Results for crystals that contain gallium: minimum direct gap and effective electron mass

The table lists the minimum direct gap and effective electron mass of 13 crystals that contain gallium, calculated with PBE+D3(BJ) in CP2K. All calculations were performed on structures relaxed with PBEsol.

| crystal | structure | minimum direct gap (eV) | electron mass (mₑ) |
|---|---|---|---|
| Al4Ga2Sb3As3 | Cm | 0.403 | 0.08 |
| Ga2InP3 | R3 | 0.963 | 0.12 |
| GaIn3O6 | R32 | 1.465 | 0.17 |
| AlGaInP3 | P3m1 | 1.217 | 0.20 |
| Al3GaIn2N6 | Cm | 1.632 | 0.20 |
| Al2Ga2Bi2S9 | Pbam | 1.267 | 0.21 |
| Ga2O3 | C2/m | 2.266 | 0.23 |
| GaP | zinc blende | 1.838 | 0.31 |
| LuGaO3 | C2/m | 2.875 | 0.35 |
| GaBSeO2 | Ima2 | 1.658 | 0.36 |
| AlGaInP3 | Cm | 1.692 | 0.36 |
| Al3GaO6 | Cm | 4.143 | 0.37 |
| AlGaB2N4 | Cm | 4.015 | 0.73 |

The largest minimum direct gap in the table is found for Al3GaO6 (4.143 eV), the smallest for Al4Ga2Sb3As3 (0.403 eV). The minimum direct gap and the effective electron mass tend to rise together, with a larger minimum direct gap usually accompanied by a larger effective electron mass. One departure from this is found for Ga2O3 compared with GaBSeO2. The minimum direct gap is larger for Ga2O3 (2.266 eV against 1.658 eV), but the effective electron mass is smaller (0.23 mₑ against 0.36 mₑ).